For this part of the report, 15 films with (001) faces were calculated with PBE in VASP, and their density of states near the Fermi level and work function are given in the table.

```
crystal        crystal structure                     film  DOS within 0.2 eV of the Fermi level (states/eV per atom)  work function (eV)
SrSi(001)                   Cmcm                    4.1 Å                                                       1.38                 2.4
W2Mo3(001)                     –    8 Å, W at the surface                                                       1.33                 4.2
Co(001)                    Fd-3m                    7.6 Å                                                       1.26                 4.4
W(001)                       bcc                    6.4 Å                                                       1.22                 4.1
FeCo4(001)                  Immm                    6.3 Å                                                       1.12                 4.5
Ti2N(001)                 rutile                    7.6 Å                                                       0.97                 3.2
ZrTe(001)                   Pnma                    7.0 Å                                                       0.88                 3.9
TiSiSn(001)                    –   7 Å, Sn at the surface                                                       0.66                 4.0
TiMo2Si6(001)               C222                   13.0 Å                                                       0.47                 4.3
HfAl2Pd3(001)                  –   7 Å, Hf at the surface                                                       0.47                 3.6
InTe(001)              rock salt                    6.3 Å                                                       0.39                 4.3
Mg2Cu3Au(001)                  –  13 Å, Mg at the surface                                                       0.35                 3.6
MnO2(001)                 rutile                    5.8 Å                                                       0.32                 5.8
CuS(001)                    Cmcm                   21.9 Å                                                       0.26                 3.7
Hf3Ti2C5(001)                  –  12 Å, Ti at the surface                                                       0.18                 4.8
```

Sorting the crystals by density of states near the Fermi level did not bring them into any recognisable order of work function.